# Calculated band gap, ionisation energy and electron affinity for sheets that contain tellurium

This table holds calculated band gap, ionisation energy and electron affinity for 10 sheets that contain tellurium. The method was r2SCAN, and the program was VASP 6.6.1. All calculations use structures relaxed with rev-vdW-DF2.

```
crystal	form	band gap (eV)	ionisation energy (eV)	electron affinity (eV)
CrSiTe3	2 layers	0.7	5.2	4.5
CrGeTe3	2 layers	0.6	5.2	4.6
GeBi2Te4	2 layers	0.8	5.0	4.1
MoTe2	parallel, Te over Te	1.2	5.0	3.8
WMoTe4	single layer	1.2	4.9	3.7
GeSnSb4Te8	single layer	0.7	4.8	4.1
PbSb2Te4	2 layers	0.5	4.8	4.3
WTe2	turned 180°, Te over W	1.1	4.8	3.6
SnSb2Te4	2 layers	0.5	4.7	4.2
GeSb2Te4	2 layers	0.4	4.6	4.2
```

- The largest electron affinity is that of CrGeTe3, at 4.6 eV, and the smallest is that of WTe2, at 3.6 eV.
- Crystals with a larger band gap mostly have a smaller electron affinity.
- The tendency fails for CrGeTe3 and GeSb2Te4: band gap 0.6 eV against 0.4 eV, electron affinity 4.6 eV against 4.2 eV. The crystal with the larger band gap, CrGeTe3, has the larger electron affinity.